# Results for films with (0001) faces that contain silicon, surface energy, density of states near the Fermi level, mean nearest-neighbour distance and work function

What follows is a table of surface energy, density of states near the Fermi level, mean nearest-neighbour distance and work function for 6 films with (0001) faces that contain silicon, computed with PBEsol in GPAW.

| crystal | crystal structure | film | surface energy (J/m²) | DOS within 0.2 eV of the Fermi level (states/eV per atom) | mean nearest-neighbour distance (Å) | work function (eV) |
|---|---|---|---|---|---|---|
| TaSiGe(0001) | P3_212 | 8.9 Å | 2.29 | 0.7 | 2.594 | 4.3 |
| TaSi2(0001) | P6_422 | 10.9 Å | 2.62 | 0.7 | 2.579 | 4.2 |
| NbSi2(0001) | P6_222 | 13.1 Å | 2.52 | 0.7 | 2.567 | 4.1 |
| VSi2(0001) | P6_422 | 4.2 Å | 2.32 | 0.8 | 2.434 | 4.4 |
| Rh3Si2(0001) | P-3m1 | 5.0 Å | 1.86 | 0.6 | 2.388 | 4.6 |
| NiSi2(0001) | CdI2 type | 15.9 Å | 1.75 | 0.4 | 2.365 | 5.4 |

For NiSi2(0001) the density of states near the Fermi level is 0.4 states/eV per atom, the lowest in the set, whereas VSi2(0001) reaches 0.8 states/eV per atom, the highest. In general, a higher density of states near the Fermi level comes with a higher surface energy in this table. Not every crystal follows the trend. For VSi2(0001) the density of states near the Fermi level is 0.8 states/eV per atom, higher than the 0.7 states/eV per atom of TaSi2(0001), and still its surface energy (2.32 J/m²) is lower than that of TaSi2(0001) (2.62 J/m²).